### On the minimum direct gaps of crystals that contain potassium

The table below lists the minimum direct gaps of 15 crystals that contain potassium, as calculated with PBE0@PBE in GPAW. Before these calculations, the structures had been relaxed using LDA. The column of mean atomic mass followed from the formula alone and was not part of the calculated results. It should be kept in mind that calculations of this kind did not establish that each crystal could be prepared, and some existed only in theory.

<table>
<tr><th>crystal</th><th>structure</th><th>mean atomic mass (u)</th><th>minimum direct gap (eV)</th></tr>
<tr><td>K3P</td><td>P6_3/mmc</td><td>37.07</td><td>1.79</td></tr>
<tr><td>K2SeO</td><td>P6_3mc</td><td>43.29</td><td>2.95</td></tr>
<tr><td>K2PtSeS</td><td>Pmmm</td><td>76.86</td><td>3.50</td></tr>
<tr><td>K2Se</td><td>antifluorite</td><td>52.39</td><td>4.10</td></tr>
<tr><td>K3TaSb2O9</td><td>P-3m1</td><td>45.72</td><td>4.45</td></tr>
<tr><td>K2S</td><td>antifluorite</td><td>36.75</td><td>4.53</td></tr>
<tr><td>K2TaNbO6</td><td>P4/mmm</td><td>44.80</td><td>4.58</td></tr>
<tr><td>CsKHI</td><td>P4mm</td><td>74.98</td><td>4.73</td></tr>
<tr><td>K2O</td><td>antifluorite</td><td>31.40</td><td>4.99</td></tr>
<tr><td>K2WGeF12</td><td>Cmmm</td><td>35.17</td><td>5.11</td></tr>
<tr><td>K2WPbF12</td><td>Cmmm</td><td>43.58</td><td>5.44</td></tr>
<tr><td>K2WSnF12</td><td>Cmmm</td><td>38.05</td><td>5.48</td></tr>
<tr><td>K2HfWF12</td><td>Cmmm</td><td>41.78</td><td>5.49</td></tr>
<tr><td>RbKIBr</td><td>R3m</td><td>82.84</td><td>5.76</td></tr>
<tr><td>Cs2KYF6</td><td>Fm-3m</td><td>50.78</td><td>10.09</td></tr>
</table>

No crystal in the table exceeded Cs2KYF6 in minimum direct gap (10.09 eV), and none fell below K3P (1.79 eV). Within this table, the mean atomic mass showed no consistent dependence on the minimum direct gap. The series K2O 4.99 eV, K2S 4.53 eV, K2Se 4.10 eV differed only in one element, taken from successive rows of the same group, and showed a drop in minimum direct gap at each step.